The table lists the density, refractive index and maximum zone-centre phonon frequency without LO shift of 12 crystals that contain selenium, calculated with r2SCAN in the unnamed code. The mean atomic mass requires no calculation beyond the formula.

```
crystal            density (g/cm³)  long-wavelength refractive index  mean atomic mass (u)  max. phonon at Γ, no LO shift (cm⁻¹)
Na2Al2SeS3 (C2)                2.4                             1.975                    34                                 448.5
Cu2B2SeS3 (C2)                 4.6                             2.842                    40                                 642.9
Mg4Se3S (P-6m2)                3.2                             2.117                    46                                 290.1
CaMg3Se4 (Cm)                  3.1                             2.035                    54                                 303.2
Ca2MgSe3 (Cc)                  3.0                             1.965                    57                                 271.4
Zn2SeS (P-4m2)                 4.8                             2.430                    60                                 285.4
InPSe2S2 (C2)                  3.8                             2.384                    61                                 540.4
MgCdSeS (P3m1)                 4.0                             2.211                    62                                 306.5
Zn3Cd2SeS4 (R3m)               4.6                             2.377                    63                                 338.1
K2Ag2GeSe4 (Fddd)              4.5                             2.370                    76                                 283.5
GeSe2 (C222_1)                 4.1                             2.630                    77                                 294.9
ZnCd3Se2S2 (Cmm2)              5.1                             2.456                    78                                 277.3
```

Of all entries, Cu2B2SeS3 shows the highest refractive index (2.842) and Ca2MgSe3 the lowest refractive index (1.965). Where the density is higher, the refractive index is usually higher too. Zn3Cd2SeS4 has a higher density than GeSe2 (4.6 g/cm³ against 4.1 g/cm³). Its refractive index is nevertheless lower: 2.377 against 2.630. K2Ag2GeSe4 and InPSe2S2 also go against the tendency. The density of K2Ag2GeSe4 is higher (4.5 g/cm³ vs. 3.8 g/cm³), but its refractive index (2.370) is lower than that of InPSe2S2 (2.384). The mean refractive index is 2.082 among the 4 crystals that contain magnesium and 2.433 among the others.